This table gives the band gaps of 8 crystals of space group P3m1 as calculated with rSCAN in GPAW 26.7.0. The geometries come from a prior relaxation with PBE, a method other than the one used for the properties. The mean atomic mass is given for reference and is obtained from the formula alone.

```
crystal	band gap (eV)	mean atomic mass (u)
Al2GaP3	1.97	36.1
Al3Ga2BP6	0.84	34.8
SiGe	0.68	50.4
B2PN	0.66	16.7
Al3SbP2	0.58	44.1
SiGe7	0.16	67.1
W3MoB8	0.00	61.2
AlInBiP	0.00	95.4
```

Crystals with a larger band gap tend to have a lower mean atomic mass. The band gap of Al2GaP3 is larger than that of B2PN, 1.97 eV compared with 0.66 eV, and still its mean atomic mass is higher: 36.1 u for Al2GaP3, 16.7 u for B2PN.